# Computed maximum atomic spin moment, volume per atom and formation energy, crystals that contain arsenic

The table lists the maximum atomic spin moment, volume per atom and formation energy of 6 crystals that contain arsenic, calculated with PBEsol in VASP 6.6.1.

| crystal | structure | max. spin moment of an atom (μB) | volume per atom (Å³) | formation energy (eV/atom) |
|---|---|---|---|---|
| Ca2Eu2As2O | I4/mmm | 6.6 | 22.8 | -1.774 |
| Na2Mn2BiAs | P4mm | 3.4 | 21.9 | -0.053 |
| BaMnAsP | I4/mmm | 2.8 | 22.2 | -0.742 |
| FeNiAs | P-62m | 1.5 | 11.9 | -0.193 |
| InNi2AsO6 | R3 | 1.4 | 10.2 | -1.167 |
| CaCoNiAs2 | I-4m2 | 0.6 | 15.9 | -0.659 |

Where the maximum atomic spin moment is larger, the volume per atom tends to be larger as well. Na2Mn2BiAs and BaMnAsP go against it. Although the maximum atomic spin moment of Na2Mn2BiAs (3.4 μB) is larger than that of BaMnAsP (2.8 μB), its volume per atom (21.9 Å³) is smaller than the 22.2 Å³ of BaMnAsP.